The band gaps of the 15 crystals of space group P3m1 that contain phosphorus in the following table are calculated values, obtained with GLLB-SC as implemented in GPAW 26.7.0. Before these calculations, all structures were relaxed with PBE. Unlike the other columns, the mean atomic mass is derived from the formula rather than calculated.

```
crystal,mean atomic mass (u),band gap (eV)
B2PN,17,0.956
AlB2P3,24,0.731
Mg2PCl,29,3.797
GaBP2,36,0.793
Al2GaP3,36,2.742
AlB2SbP2,39,0.760
AlGa2P3,43,2.733
Al3As2P,44,2.495
AlInP2,51,2.416
ScInPN,51,1.716
AlGa2As2P,58,1.496
AlIn2P3,58,2.100
AlInAsP,62,1.483
Al4Ga2Sb4AsP,70,0.760
In3AsP2,80,0.547
```

The band gap is largest for Mg2PCl, at 3.797 eV, and smallest for In3AsP2, at 0.547 eV. No evident connection between the band gap and the mean atomic mass emerges from these data. For the 4 crystals that contain boron, the mean band gap comes to 0.810 eV, and for the others to 2.026 eV.